In the table, 7 crystals that contain bismuth are listed together with their elastic constant C44, elastic constant C12 and volume per atom, obtained from MACE-MPA-0+D3(BJ) calculations performed in MACE 0.3.16.

```
crystal            C44 (GPa)  C12 (GPa)  volume per atom (Å³)
ScAlBi2O6 (P-6m2)       76.3      121.8                  13.7
LiBiO3 (R-3c)           55.1       87.2                  12.2
Lu2GaBiO6 (P-6m2)       52.3      156.4                  13.9
Bi2Te2Se (R3m)          20.9       24.7                  32.1
GeBiTe3 (R-3)           19.4       18.2                  32.2
YBiS2O (P4/nmm)         17.7       77.9                  21.1
GeBiTe3 (P-31m)         17.3       19.0                  32.4
```

When the crystals are compared in pairs, the one with the higher elastic constant C44 usually has the smaller volume per atom. Compare ScAlBi2O6 and LiBiO3: the elastic constant C44 is higher for ScAlBi2O6 (76.3 GPa against 55.1 GPa), whereas the volume per atom of ScAlBi2O6 is larger (13.7 Å³ against 12.2 Å³). This does not follow the tendency. Of the crystals listed, GeBiTe3 (P-31m) has the largest volume per atom, 32.4 Å³, and LiBiO3 has the smallest volume per atom, 12.2 Å³.

No statement on the synthesis of these crystals is implied by the calculations, and a number of them are hypothetical.